**Calculated change in volume per atom, maximum atomic spin moment and distance to the site's neighbours of point defects in crystals that contain oxygen**

For 9 point defects in crystals that contain oxygen, the change in volume per atom, maximum atomic spin moment and distance to the site's neighbours were calculated with PBEsol, using the unnamed plane-wave code. The table collects the results.

| crystal | crystal structure | defect | change in volume (%) | max. spin moment of an atom (μB) | mean distance to neighbours (Å) |
|---|---|---|---|---|---|
| ScTaO4 | P2/c | Mo-doped, cell of 24 atoms | -0.6 | 0.520 | 1.9770 |
| AlHO2 | Pa-3 | F-doped, cell of 32 atoms | 5.7 | 0.118 | 1.5024 |
| Ta2O5 | Pmmn | 5% As | 4.4 | 0.416 | 2.4013 |
| Sc9Al3O2 | P-3m1 | 11.1% Co | -0.9 | 0.444 | 2.9985 |
| MgZnO2 | Cm | Cu-doped, cell of 32 atoms | -0.2 | 0.563 | 1.9820 |
| Ca2VO3 | C2/m | Ti-doped, cell of 48 atoms | 0.1 | 2.072 | 2.1740 |
| GeNi2O4 | spinel | Li-doped, cell of 28 atoms | -1.5 | 1.522 | 2.0532 |
| HfO2 | P4_2/nmc | 25% Fe | -0.9 | 2.966 | 1.7980 |
| SrTiO3 | cubic perovskite | 7.14% Gd | 2.3 | 6.659 | 2.1662 |

The largest distance to the site's neighbours belongs to Sc9Al3O2 with 11.1% Co (2.9985 Å), the smallest distance to the site's neighbours to F-doped AlHO2 (1.5024 Å). Knowing the change in volume per atom of a crystal here says little about its distance to the site's neighbours.